Each row is one of 10 crystals that contain oxygen, and the columns give the maximum zone-centre phonon frequency without LO shift, formation energy, minimum optical phonon frequency and volume per atom. The numbers are calculated, using SevenNet-l3i5 as implemented in SevenNet.

```
crystal               max. phonon at Γ, no LO shift (cm⁻¹)  formation energy (eV/atom)  min. optical phonon at Γ (cm⁻¹)  volume per atom (Å³)
LaGeNO2 (I2_12_12_1)                                   796                      -1.815                           -194.1                 12.09
NbAlO4 (P2_1)                                          784                      -2.623                            122.4                 10.21
KCeRu2O6 (P4/mmm)                                      759                      -1.677                            -38.0                 12.40
La2ScGaO6 (C2/m)                                       678                      -3.094                             82.6                 12.84
CaLaAlO4 (I4mm)                                        677                      -3.192                            122.2                 12.32
YTaO4 (P-4m2)                                          653                      -3.008                           -172.3                 11.62
YAlGa2O6 (R3)                                          639                      -2.484                            152.2                 10.84
Sc3InO6 (Cm)                                           637                      -2.977                             65.0                 12.73
Sr2PtSeO6 (C2/m)                                       624                      -1.529                             76.8                 15.36
ZrNb3O8 (Cmmm)                                         558                      -2.502                           -240.7                 10.84
```

In this table there is no clear connection between the minimum optical phonon frequency and the formation energy. A quick reading rule for phonon tables like this one is that negative means imaginary. An imaginary frequency, in turn, means the structure is not stable in the form we gave it. Whether all of these crystals can be made is not something these calculations show. Some exist only on paper.